## A look at the minimum direct gaps of crystals that contain aluminium

For this comparison I took 10 crystals that contain aluminium and calculated their minimum direct gaps with PBE, using VASP 6.6.1. I used crystal structures that had already been relaxed with r2SCAN. No calculation lies behind the mean atomic mass. The formula fixes it.

| crystal | mean atomic mass (u) | minimum direct gap (eV) |
|---|---|---|
| YAl2N3 (P2_1/m) | 31 | 1.57 |
| AlGa2In3N6 (Cm) | 50 | 0.72 |
| SrHfAl2O6 (I-42m) | 42 | 3.29 |
| AlGa3Sb2As2 (Pmm2) | 79 | 0.18 |
| GaAlN2 (P-4m2) | 31 | 2.77 |
| Al2GaAs3 (Imm2) | 58 | 1.44 |
| AlGaAsP (Cm) | 51 | 1.60 |
| AlGa3As2P2 (Cm) | 56 | 1.22 |
| AlIn2As3 (I-4m2) | 80 | 0.31 |
| ScAlO3 (R3c) | 24 | 4.78 |

The mean atomic mass and the minimum direct gap largely move against each other: the higher the one, the smaller the other, as a rule. The rule does not hold for Al2GaAs3 compared with AlGa2In3N6. Its mean atomic mass is higher (58 u versus 50 u), but its minimum direct gap is larger (1.44 eV versus 0.72 eV). If I sort the table by minimum direct gap, ScAlO3 comes out on top at 4.78 eV and AlGa3Sb2As2 at the bottom at 0.18 eV. The 5 crystals that contain arsenic have a mean minimum direct gap of 0.95 eV, the others one of 2.63 eV.

A calculation of this kind cannot settle whether every crystal here can be made, and a few of them exist only on paper.